Listed below are the calculated volume per atom, maximum atomic spin moment, density and band gap of 6 crystals of space group P2/c. The calculations were done with r2SCAN in the unnamed plane-wave code.

```
crystal  volume per atom (Å³)  max. spin moment of an atom (μB)  density (g/cm³)  band gap (eV)
NbFeO4                   10.9                              3.89              5.4           1.39
MnWO4                    11.4                              4.29              7.3           1.43
CuWO4                    10.9                              0.71              7.9           0.55
NiWO4                    10.6                              1.65              8.0           1.71
GdTaO4                   12.6                              6.87              8.8           4.49
DyTaO4                   12.3                              4.92              9.1           1.36
```

The volume per atom is largest for GdTaO4 (12.6 Å³) and smallest for NiWO4 (10.6 Å³). Looking down the table, one sees that the maximum atomic spin moment mostly follows the volume per atom: crystals with a larger volume per atom usually have a larger maximum atomic spin moment. CuWO4 is an exception to this trend: its volume per atom is larger than that of NiWO4 (10.9 Å³ against 10.6 Å³), yet its maximum atomic spin moment is smaller (0.71 μB against 1.65 μB). For the 3 crystals that contain tungsten, the mean volume per atom comes to 11.0 Å³. The other crystals give a mean of 11.9 Å³.